Each row is one of 16 crystals of space group I4mm. The columns hold minimum optical phonon frequency and transverse speed of sound. The values come from MACE-MPA-0 calculations run in MACE.

| crystal | min. optical phonon at Γ (cm⁻¹) | transverse speed of sound (km/s) |
|---|---|---|
| ZrNbPb2O6 | 27 | 1.9 |
| SmCuBiO4 | 80 | 2.4 |
| ZrVMoN3 | 80 | 3.4 |
| ZrHfMoN3 | 84 | 3.3 |
| TiNb2CN2 | 109 | 4.5 |
| LiGdAl3 | 111 | 2.9 |
| HfTi2CN2 | 142 | 4.7 |
| HfTiMoN3 | 91 | 3.4 |
| Fe2CoNi2 | 111 | 2.8 |
| Pt3IrSi4 | 67 | 2.3 |
| Zr2VCN2 | 68 | 4.5 |
| HfCrAlN3 | 122 | 3.7 |
| La3PrCl4O4 | 74 | 2.4 |
| ScGaInSb3 | 29 | 1.9 |
| ZrTi2N2O | 121 | 3.8 |
| Ca4SnAs | 66 | 2.6 |

The minimum optical phonon frequency ranges from 27 cm⁻¹ for ZrNbPb2O6 to 142 cm⁻¹ for HfTi2CN2. Crystals with a higher minimum optical phonon frequency mostly have a higher transverse speed of sound as well. Compare Fe2CoNi2 with Zr2VCN2. The minimum optical phonon frequency of Fe2CoNi2, 111 cm⁻¹, is higher than the 68 cm⁻¹ of Zr2VCN2. The transverse speed of sound of Fe2CoNi2, 2.8 km/s, is lower than the 4.5 km/s of Zr2VCN2. This goes against the tendency. The 4 crystals that contain titanium have a mean minimum optical phonon frequency of 116 cm⁻¹. The others have a mean of 77 cm⁻¹. TiNb2CN2 and Fe2CoNi2 are close in minimum optical phonon frequency (109 cm⁻¹ and 111 cm⁻¹). They are far apart in transverse speed of sound (4.5 km/s and 2.8 km/s).